Crystals of space group R3m that contain nitrogen, calculated band gap and mean nearest-neighbour distance

Using VASP 6.6.1 with r2SCAN+D3(BJ), we computed the band gap and mean nearest-neighbour distance of 14 crystals of space group R3m that contain nitrogen. The table gives the values.

| crystal | band gap (eV) | mean nearest-neighbour distance (Å) |
|---|---|---|
| InAuIN | 0.0 | 2.51 |
| ScAuIN | 0.2 | 2.49 |
| ZnSnN2 | 0.0 | 2.04 |
| AlGa6As4N3 | 0.0 | 2.15 |
| AlAuIN | 0.0 | 2.45 |
| AlBPN | 1.1 | 1.77 |
| MgZnBrN | 1.7 | 2.28 |
| GaAuIN | 0.0 | 2.49 |
| InAlN2 | 1.3 | 1.94 |
| AlIn3N4 | 0.5 | 2.05 |
| InBPN | 0.3 | 1.81 |
| GaBPN | 1.1 | 1.77 |
| KNO3 | 3.5 | 1.56 |
| AlIn4As3N2 | 0.0 | 2.33 |

The mean nearest-neighbour distance ranged from 1.56 Å for KNO3 to 2.51 Å for InAuIN. Crystals with a larger band gap mostly had a smaller mean nearest-neighbour distance, though not in every case. The trend did not hold for MgZnBrN and InBPN: MgZnBrN had the larger band gap (1.7 eV, against 0.3 eV for InBPN), but its mean nearest-neighbour distance, 2.28 Å, was larger than that of InBPN, 1.81 Å.